We calculated the band gaps of 8 crystals that contain oxygen with r2SCAN. The calculations were run in the unnamed plane-wave code, and the results are collected in the table below. All structures were first relaxed with PBEsol. Only then were the listed properties calculated, with a different method. The mean atomic mass is given from the formula of each crystal. No calculation of the structure enters it.

| crystal | structure | mean atomic mass (u) | band gap (eV) |
|---|---|---|---|
| SrYCoO4 | Cmmm | 43 | 0.0 |
| HfWO5 | Amm2 | 63 | 0.3 |
| MnNi3O4 | P2/m | 37 | 0.7 |
| WO3 | R-3c | 58 | 1.2 |
| Sr2ZrTiO6 | P4/mcc | 41 | 3.1 |
| SrTiGeO5 | P2_1/c | 36 | 3.4 |
| Zr2HfTiO8 | C222 | 45 | 3.5 |
| SrHf2PbO6 | I-42m | 75 | 4.0 |

The band gap ranges from 0.0 eV for SrYCoO4 to 4.0 eV for SrHf2PbO6. No clear connection between the band gap and the mean atomic mass can be seen in these data. Averaged over the 3 crystals that contain titanium, the band gap is 3.3 eV, compared with 1.2 eV for the rest.